Crystals of four elements: volume per atom and minimum direct gap

I ran r2SCAN calculations in the unnamed code for 15 crystals of four elements, and the table collects the resulting volume per atom and minimum direct gap. Keep in mind that the average atomic mass is simply worked out from the formula and involves no calculation of the crystal.

| crystal | volume per atom (Å³) | minimum direct gap (eV) | mean atomic mass (u) |
|---|---|---|---|
| Li2PNO2 (Cmc2_1) | 9.5 | 6.57 | 15 |
| KLaHf2O6 (Pmm2) | 13.9 | 4.29 | 63 |
| ScAl2GaO6 (P-3m1) | 9.9 | 4.17 | 26 |
| CdSi2SnO7 (C2) | 11.9 | 3.82 | 36 |
| HfSnPb2O6 (P4/mmm) | 13.8 | 3.00 | 81 |
| LiZr2BiO6 (P4/mmm) | 13.8 | 2.88 | 49 |
| ScAl2BN4 (P3m1) | 10.3 | 2.76 | 21 |
| ZrHf2TiO8 (R3m) | 10.4 | 2.41 | 52 |
| Mg2ZnCdTe4 (Pm) | 32.8 | 2.03 | 92 |
| Ti2CdGeO6 (R3) | 12.2 | 1.93 | 38 |
| Ba2NbInO6 (P4/mmm) | 14.5 | 1.81 | 58 |
| AlGaAsP (Pmm2) | 21.6 | 1.81 | 51 |
| ZnAlSbSe (R3m) | 26.2 | 0.59 | 73 |
| Cu2ZnSnS4 (I-42m) | 19.8 | 0.33 | 55 |
| CaCdGeP2 (P6_3mc) | 23.3 | 0.19 | 57 |

On the whole, the volume per atom goes down as the minimum direct gap goes up: where the minimum direct gap is larger, the volume per atom is usually smaller. The trend does not hold everywhere. KLaHf2O6 has a larger minimum direct gap than ScAl2BN4 (4.29 eV vs. 2.76 eV), and still its volume per atom (13.9 Å³) is larger than that of ScAl2BN4 (10.3 Å³). The mean minimum direct gap is 3.43 eV for the 9 crystals that contain oxygen and 1.28 eV for all the others.